Each row of the table is one of 8 crystals of three elements, with its density, volume per atom and formation energy as obtained from r2SCAN+SOC calculations in the unnamed code.

| crystal | structure | density (g/cm³) | volume per atom (Å³) | formation energy (eV/atom) |
|---|---|---|---|---|
| Sc2HfN3 | P-3m1 | 7.52 | 11.43 | −2.1613 |
| NbSiC2 | R3m | 4.89 | 12.30 | 0.0237 |
| TiWSi4 | F222 | 6.97 | 13.66 | −0.3810 |
| TiTaSi4 | F222 | 6.66 | 14.18 | −0.4915 |
| TiNbSi4 | F222 | 4.90 | 14.29 | −0.5321 |
| TiPd2Sn | Heusler | 9.54 | 16.52 | −0.6116 |
| YPd2Ge2 | I4/mmm | 8.16 | 18.20 | −0.8447 |
| LuPd2Sn | Heusler | 11.38 | 18.48 | −0.8973 |

Across most of the table, the crystals with a higher formation energy are the ones with a lower density. This does not hold for TiWSi4 and TiNbSi4. Although TiWSi4 has the higher formation energy of the two (−0.3810 eV/atom against −0.5321 eV/atom), its density is higher, at 6.97 g/cm³ against 4.90 g/cm³. Among the crystals, 3 contain palladium. Their mean density is 9.69 g/cm³, compared with 6.19 g/cm³ for the remaining ones.